For 8 crystals of space group R3, I ran r2SCAN+D3(BJ) calculations in the unnamed code and collected the density, band gap and volume per atom in the table below. The mean atomic mass column needs no calculation, since it is fixed by the formula.

```
crystal      density (g/cm³)  band gap (eV)  mean atomic mass (u)  volume per atom (Å³)
Al3GaIn4S12             4.26           1.77                    50                 19.40
Cd6Se5S                 5.48           1.21                    92                 27.80
Al2GaInO6               5.74           4.06                    33                  9.68
NaLiTaNbO6              5.92           3.77                    40                 11.22
Mg2HfSiO6               5.93           5.70                    35                  9.83
Zn2SiSnO6               6.19           3.19                    37                 10.02
GaIn3O6                 7.18           2.11                    51                 11.80
Pt3TeSe5                9.48           0.00                   123                 21.55
```

There is a tendency for the mean atomic mass to be higher where the volume per atom is larger. An exception to this is Al3GaIn4S12 compared with GaIn3O6. Its volume per atom is larger (19.40 Å³ against 11.80 Å³), and still its mean atomic mass (50 u) is lower than that of GaIn3O6 (51 u). Cd6Se5S has the largest volume per atom in the table at 27.80 Å³, and Al2GaInO6 the smallest volume per atom at 9.68 Å³. Calculations of this kind do not show whether all of these crystals can be made, and some of them exist only on paper.